# Computed values of density of states near the Fermi level and surface energy for films with (110) faces that contain tungsten

Listed below are the calculated density of states near the Fermi level and surface energy of 14 films with (110) faces that contain tungsten. All values come from PBEsol calculations carried out in Quantum ESPRESSO 7.5.

| crystal | crystal structure | film | DOS within 0.2 eV of the Fermi level (states/eV per atom) | surface energy (J/m²) |
|---|---|---|---|---|
| TaWO4(110) | I4_1md | 7.4 Å | 0.2 | 1.48 |
| WMoGe4(110) | Cmme | 6.1 Å | 0.4 | 1.92 |
| TiTa2W2C5(110) | I4/mmm | 8.8 Å | 0.4 | 1.63 |
| WMoSi2Ge2(110) | C2/m | 12.0 Å | 0.5 | 2.06 |
| WP2(110) | C2/m | 8.7 Å | 0.5 | 1.60 |
| NbWC2(110) | P4/mmm | 4.4 Å | 0.6 | 1.57 |
| TiWSi2Ge2(110) | F222 | 4.1 Å | 0.6 | 1.97 |
| WMo2(110) | I4/mmm | 11.1 Å | 0.7 | 3.28 |
| WMoSi3Ge(110) | P4mm | 4.6 Å | 0.8 | 2.23 |
| WMoN(110) | Imma | 5.9 Å | 0.9 | 3.04 |
| WMo(110) | Cmme | 7.7 Å | 0.9 | 3.59 |
| CoNiW2(110) | Pmmm | 8.6 Å | 1.0 | 2.99 |
| Nb2W3(110) | C2/m | 4.3 Å | 1.0 | 3.31 |
| Nb2WMo2(110) | C2/m | 4.2 Å | 1.2 | 3.07 |

Among these crystals, the density of states near the Fermi level of Nb2WMo2(110) is the highest, at 1.2 states/eV per atom. That of TaWO4(110) is the lowest, at 0.2 states/eV per atom. The surface energy broadly follows the density of states near the Fermi level: where the density of states near the Fermi level is higher, the surface energy is mostly higher too. The tendency does not hold for every pair. For NbWC2(110), the density of states near the Fermi level is higher than for WMoGe4(110) (0.6 states/eV per atom and 0.4 states/eV per atom), but the surface energy is lower (1.57 J/m² and 1.92 J/m²).